For 9 crystals of space group P4mm that contain oxygen, the table gives the static permittivity, elastic constant C44 and bulk modulus, all calculated in VASP at the PBE level.

```
crystal	static relative permittivity	C44 (GPa)	bulk modulus (GPa)
Sr2TiPbO6	30.5	42	79.9
SrTi2PbO6	106.5	49	73.1
NaTi2BiO6	26.3	6	62.5
Sr2HfTiO6	62.7	78	139.4
Mg2ZnCdO4	24.9	69	125.9
Ti2SnPbO6	33.6	27	61.9
TiSnPb2O6	57.8	17	70.6
Li2TaNbO6	42.0	38	117.5
PbTiO3	32.9	34	64.0
```

The bulk modulus ranges from 61.9 GPa for Ti2SnPbO6 up to 139.4 GPa for Sr2HfTiO6. On the whole, a higher bulk modulus goes along with a higher elastic constant C44 in this table. Compare Li2TaNbO6 with SrTi2PbO6. Although the bulk modulus of Li2TaNbO6 is higher (117.5 GPa against 73.1 GPa), its elastic constant C44 is lower, at 38 GPa against 49 GPa. For the 5 crystals that contain lead, the mean bulk modulus comes to 69.9 GPa. The remaining crystals average 111.3 GPa.